Calculated formation energy and density of states near the Fermi level of crystals that contain copper

For this part of the work we calculated the formation energy and density of states near the Fermi level of 14 crystals that contain copper, using PBEsol as implemented in Quantum ESPRESSO, and the results are collected in the table below. We list the mean atomic mass only for reference, since it follows from the chemical formula and not from the calculations.

| crystal | formation energy (eV/atom) | mean atomic mass (u) | DOS within 0.2 eV of the Fermi level (states/eV per atom) |
|---|---|---|---|
| Mg4CuS5 (I4/mmm) | -1.179 | 32 | 0.31 |
| AlCu2Ag (R3m) | 0.018 | 65 | 0.29 |
| Nb3Cu4 (I4/mmm) | 0.148 | 76 | 0.68 |
| Cu3Ru2 (R-3m) | 0.136 | 79 | 0.77 |
| CuAg2 (I4/mcm) | 0.120 | 93 | 0.32 |
| BeCu3O4 (P3m1) | -0.961 | 33 | 0.75 |
| AlNi2Cu2 (R-3m) | -0.124 | 54 | 0.65 |
| Ni2CuSn (Ama2) | -0.147 | 75 | 0.59 |
| ZnCu6 (R-3m) | -0.015 | 64 | 0.28 |
| TiCuN2 (P6_3/mmc) | -0.404 | 35 | 0.72 |
| CuAg2Sn (Pmn2_1) | 0.009 | 99 | 0.27 |
| InCuSn2 (Pmma) | 0.067 | 104 | 0.41 |
| Al3Cu4 (I4/mmm) | -0.174 | 48 | 0.19 |
| Al2Cu (P4/mmm) | -0.035 | 39 | 0.29 |

Looking across the table, the mean atomic mass and the formation energy mostly move together, so that a higher mean atomic mass usually comes with a higher formation energy. Against this trend, CuAg2Sn combines a higher mean atomic mass than Nb3Cu4 (99 u versus 76 u) with a formation energy that is lower (0.009 eV/atom versus 0.148 eV/atom).